### Films with (11-20) faces, with calculated density of states near the Fermi level and net spin moment per atom

The density of states near the Fermi level and net spin moment per atom listed here for 9 films with (11-20) faces are calculated values. We obtained them with PBE in VASP.

```
crystal	crystal structure	film	DOS within 0.2 eV of the Fermi level (states/eV per atom)	net moment per atom (μB)
FeCo(11-20)	R-3m	5.1 Å	1.19	2.239
FeCuSeO(11-20)	P3m1	3.5 Å	0.96	0.957
FeSb(11-20)	NiAs type	8.0 Å	1.28	0.956
FeNi2(11-20)	–	8 Å, Fe at the surface	1.32	1.456
TiMnSb2(11-20)	P-3m1	4.0 Å	0.53	1.113
Ni2Pd(11-20)	P-3m1	6.6 Å	1.79	0.581
FePd(11-20)	WC type	6.8 Å	0.93	1.687
Ni2Au5Pd3(11-20)	–	7 Å, Ni at the surface	0.83	0.217
Co4Ni2Rh(11-20)	R3m	6.4 Å	1.32	1.313
```

We see no clear connection between the density of states near the Fermi level and the net spin moment per atom of these crystals. Of the crystals in the table, 5 contain iron. Their net spin moment per atom averages 1.459 μB, while the other crystals average 0.806 μB.